Films with (010) faces: calculated surface energy, work function and mean nearest-neighbour distance

The table lists the surface energy, work function and mean nearest-neighbour distance of 11 films with (010) faces, as calculated with PBE in VASP.

```
crystal         crystal structure    film  surface energy (J/m²)  work function (eV)  mean nearest-neighbour distance (Å)
MgZn3O4(010)                 Amm2   4.0 Å                   2.60                5.59                                 1.93
Nb3CN2(010)                  Immm   4.4 Å                   1.23                3.16                                 2.15
CoWP(010)                    Pnma   5.6 Å                   2.43                4.84                                 2.28
GaNi2As(010)               Pmc2_1  17.4 Å                   1.25                4.55                                 2.35
Al3Ni(010)                   Pnma   3.7 Å                   1.66                4.15                                 2.43
Pt3Te2Se4(010)               C2/m   3.9 Å                   0.37                5.19                                 2.48
PdTeSe(010)                  C2/m   5.9 Å                   0.53                5.01                                 2.55
ZrSi(010)                    Pnma   9.5 Å                   1.78                3.51                                 2.57
TaWMo(010)                   Fmm2   4.6 Å                   2.76                4.56                                 2.62
W5Mo(010)                    Cmmm   9.0 Å                   3.19                4.85                                 2.69
Hg(010)                       bcc  11.3 Å                   0.09                4.10                                 3.36
```

No clear relation between the work function and the surface energy is seen in this table.